# Effective electron mass and band gap of crystals that contain oxygen

Calculations with LDA in SIESTA give the effective electron mass and band gap of the 11 crystals that contain oxygen shown in the table. The calculations use structures relaxed earlier with PBE+D3(BJ). Unlike the other quantities, the mean atomic mass is taken from the formula rather than calculated.

```
crystal,electron mass (mₑ),mean atomic mass (u),band gap (eV)
Cd3Pb5O8 (Imm2),0.45,93.8,1.235
CdSn3O4 (P4mm),0.92,66.6,0.394
ZrCdBr2O2 (P4mm),0.38,65.9,1.096
MgPbO2 (Amm2),0.43,65.9,0.661
TiBeBi2O6 (P4mm),0.29,57.1,1.518
MgSn3O4 (P4mm),0.44,55.6,1.002
Nb2PbAs2O9 (I4/mmm),0.44,49.1,1.154
MgZnSn2O4 (P4mm),0.37,48.9,1.290
MgSnO2 (Amm2),0.23,43.8,0.527
MgIn2SiO6 (P-6m2),0.19,37.8,0.428
BPO4 (I222),0.65,17.6,5.824
```

BPO4 has the largest band gap in the table, at 5.824 eV, and CdSn3O4 the smallest, at 0.394 eV. The band gap of these crystals shows no clear dependence on their mean atomic mass.